Using Quantum ESPRESSO 7.5 at the PBEsol level, the formation energy and band gap were computed for 12 crystals that contain cadmium, and the table below reports them. The mean atomic mass is not a calculated result. It follows directly from the chemical formula.

| crystal | structure | formation energy (eV/atom) | band gap (eV) | mean atomic mass (u) |
|---|---|---|---|---|
| NbCd3 | Cu3Au type | 0.104 | 0.0 | 108 |
| CdAg2Pb | Heusler | 0.092 | 0.0 | 134 |
| CdCu5O6 | Cm | -0.505 | 0.0 | 44 |
| VCdO3 | P4mm | -1.756 | 0.0 | 42 |
| MgCd3O4 | Pm | -1.407 | 0.2 | 53 |
| ZnCd4HgTe6 | Pm | -0.321 | 0.4 | 123 |
| Cd8SeS7 | P3m1 | -0.617 | 0.7 | 75 |
| Cd5SeS4 | I-4m2 | -0.610 | 0.8 | 77 |
| Al2CdS2O2 | Imma | -1.570 | 1.1 | 37 |
| Cd3PbS4 | R3m | -0.530 | 1.3 | 84 |
| Zn3Cd2S5 | R3m | -0.716 | 1.3 | 58 |
| Mg4CdO5 | I4/mmm | -2.364 | 1.3 | 29 |

Among all entries, NbCd3 shows the highest formation energy and Mg4CdO5 the lowest formation energy, with values of 0.104 eV/atom and -2.364 eV/atom respectively. In general, a higher mean atomic mass goes along with a higher formation energy in these crystals, with some exceptions.

The comparison between Cd8SeS7 and CdCu5O6 departs from this pattern, since Cd8SeS7 has the higher mean atomic mass, 75 u against 44 u, while its formation energy is lower, -0.617 eV/atom against -0.505 eV/atom. Averaged over the 5 crystals that contain oxygen, the formation energy is -1.520 eV/atom. For the rest of the table the mean is -0.371 eV/atom.

Calculations with PBEsol usually give band gaps that are smaller than the measured ones.